### Calculated elastic constant C11, Poisson's ratio, estimated Vickers hardness and volume per atom of crystals that contain tin

Each row gives elastic constant C11, Poisson's ratio, estimated Vickers hardness and volume per atom for one of 9 crystals that contain tin. The values come from PET-OMat-S calculations in UPET.

```
crystal   structure  C11 (GPa)  Poisson's ratio  estimated Vickers hardness (GPa)  volume per atom (Å³)
Si3GeSn2       P3m1       80.0           0.3193                              3.34                25.918
GeSn5N8         I-4      116.1           0.2856                              6.79                14.695
Si4Ge5Sn        I-4      118.5           0.2125                              7.01                23.253
Si6Ge7Sn         R3      137.5           0.2135                              7.20                22.868
Si3Sn3N8         R3      270.5           0.2965                             12.16                12.464
SiSnC2        I-42d      275.7           0.1973                             18.45                13.104
GeSn5N8        R-3m      317.9           0.2438                             15.02                13.076
Si2SnC3        P3m1      352.2           0.1933                             19.65                12.389
Si5SnC6        P31m      425.2           0.1753                             24.00                11.330
```

For Si3GeSn2 the Poisson's ratio is 0.3193, the highest value here. For Si5SnC6 it is 0.1753, the lowest value. Where the estimated Vickers hardness is higher, the Poisson's ratio is mostly lower. Si3Sn3N8 and Si4Ge5Sn go against this tendency. Si3Sn3N8 has the higher estimated Vickers hardness of the two (12.16 GPa against 7.01 GPa). Yet its Poisson's ratio is higher: 0.2965 against 0.2125. Mean Poisson's ratio: 0.1886 for the 3 crystals that contain carbon, 0.2619 for the rest.